### Films with (110) faces: mean nearest-neighbour distance, band gap and surface energy

Below are mean nearest-neighbour distance, band gap and surface energy of 11 films with (110) faces. All values were calculated with r2SCAN+D3(BJ) in the unnamed plane-wave code.

```
crystal,crystal structure,film,mean nearest-neighbour distance (Å),band gap (eV),surface energy (J/m²)
AgSe(110),zinc blende,10.5 Å,2.5215,0.00,0.458
CdF2(110),fluorite,3.8 Å,2.2249,4.00,0.703
Mg2V2O7(110),C2/m,5.0 Å,1.7588,3.18,0.809
BeSnP2(110),I-42d,3.8 Å,2.1910,1.29,0.959
LiAl(110),Fd-3m,6.7 Å,2.6865,0.00,0.992
LaSe(110),rock salt,8.5 Å,2.9861,0.00,1.154
ZnO(110),P4_2/mnm,5.9 Å,1.8675,1.94,1.247
AuO(110),P2_1/c,7.8 Å,2.0091,0.00,1.381
HfCd(110),P4/nmm,6.4 Å,3.0143,0.00,1.839
TiAlCu2(110),Heusler,8.4 Å,2.5485,0.00,2.396
TiSi2(110),Fddd,4.1 Å,2.4259,0.00,2.406
```

A smaller band gap is mostly found in crystals whose mean nearest-neighbour distance is larger. The trend fails for CdF2(110) against ZnO(110). Mean nearest-neighbour distance: 2.2249 Å and 1.8675 Å. Band gap: 4.00 eV and 1.94 eV. So CdF2(110) has the larger mean nearest-neighbour distance, yet its band gap is larger. CdF2(110) and BeSnP2(110) have nearly the same mean nearest-neighbour distance, 2.2249 Å and 2.1910 Å, but their band gap differs clearly: 4.00 eV against 1.29 eV. HfCd(110) has the largest mean nearest-neighbour distance in the table, 3.0143 Å, and Mg2V2O7(110) the smallest, 1.7588 Å.